For 10 sulfur-doped crystals, we collect here the substitution energy and change in volume per atom as obtained from PBEsol calculations carried out in Quantum ESPRESSO.

| crystal | crystal structure | defect | substitution energy (eV) | change in volume (%) |
|---|---|---|---|---|
| GaIn5As5P | P3m1 | S-doped, cell of 36 atoms | −0.3 | 0.28 |
| Ti2AlN | P6_3/mmc | S-doped, cell of 32 atoms | 2.6 | 3.03 |
| CsO | Immm | S-doped, cell of 32 atoms | 0.1 | 3.72 |
| LaY2N3 | P-3m1 | S-doped, cell of 24 atoms | −0.6 | 2.94 |
| Sc3AlN4 | Cmmm | S-doped, cell of 32 atoms | 1.7 | 3.27 |
| LiBr | rock salt | S-doped, cell of 32 atoms | 3.0 | −1.17 |
| Al2Ga2PN3 | P3m1 | S-doped, cell of 32 atoms | −0.3 | 0.08 |
| Zr3NbC4 | R-3m | S-doped, cell of 32 atoms | −1.0 | 2.23 |
| InN | wurtzite | S-doped, cell of 36 atoms | −0.4 | 3.19 |
| La2TiMoN4 | P-6m2 | S-doped, cell of 32 atoms | 1.0 | 2.77 |

In terms of change in volume per atom, the table spans from S-doped LiBr, at −1.17 %, up to S-doped CsO, at 3.72 %. There is no evident connection here between the substitution energy and the change in volume per atom.